## Calculated mean nearest-neighbour distance and formation energy for crystals that contain cobalt

Calculations with PBEsol in VASP were carried out for 14 crystals that contain cobalt. The table lists the resulting mean nearest-neighbour distance and formation energy. Unlike the other columns, the mean atomic mass came directly from the composition.

```
crystal        structure  mean nearest-neighbour distance (Å)  mean atomic mass (u)  formation energy (eV/atom)
Co2Ni3PdRu2         Pmm2                                 2.51                    75                      0.1956
KZn9Co2           P6/mmm                                 2.49                    62                      0.0956
CoIr3Ru2            Amm2                                 2.60                   140                      0.0147
CoPtMo6             Pm-3                                 2.48                   104                     -0.0207
MnCoNi5Pt           Immm                                 2.47                    75                     -0.0624
Fe5Co3Pt2         P4/mmm                                 2.48                    85                     -0.0771
GdCo2Ni3            Cmmm                                 2.45                    75                     -0.2069
FeCoGe2             P2_1                                 2.35                    65                     -0.2542
Al2CoCu           Pmc2_1                                 2.44                    44                     -0.3362
Co2NiPtSi2Ge2       I4mm                                 2.39                    72                     -0.3645
MnCoIrSi           F-43m                                 2.51                    84                     -0.4411
Ta5NbCo2S12         P321                                 2.33                    75                     -1.1053
CrCoBi2O6           P4mm                                 1.98                    62                     -1.3449
CaHfCo2O6            R32                                 1.93                    43                     -2.1394
```

The upper end of the mean nearest-neighbour distance range was 2.60 Å, for CoIr3Ru2. The lower end was 1.93 Å, for CaHfCo2O6. A larger mean nearest-neighbour distance mostly went together with a higher formation energy. Against the tendency, MnCoIrSi shows a larger mean nearest-neighbour distance than MnCoNi5Pt (2.51 Å vs. 2.47 Å), while its formation energy is lower (-0.4411 eV/atom vs. -0.0624 eV/atom).